## Data for crystals of space group P-1 that contain oxygen: net spin moment per atom and band gap on the k-point mesh

This table holds calculated net spin moment per atom and band gap on the k-point mesh for 8 crystals of space group P-1 that contain oxygen. I ran the calculations in VASP at the r2SCAN level. I had relaxed the crystal structures with PBE+U before these calculations. A gap below 0.1 eV counts as zero.

| crystal | net moment per atom (μB) | gap on the k-point mesh (eV) |
|---|---|---|
| Mn2NiO2F5 | 0.90 | 1.0 |
| VCoBiO5 | 0.38 | 1.5 |
| Na2CoRe2O8 | 0.23 | 0.0 |
| Ca5V3O12 | 0.05 | 0.3 |
| RbNa2V3O9 | 0.00 | 3.1 |
| VMn2FeO6 | 0.00 | 0.4 |
| TiInFeO5 | 0.00 | 1.8 |
| Rb4Mn3O6 | 0.00 | 0.3 |

I see no clear relation between the band gap on the k-point mesh and the net spin moment per atom in this table.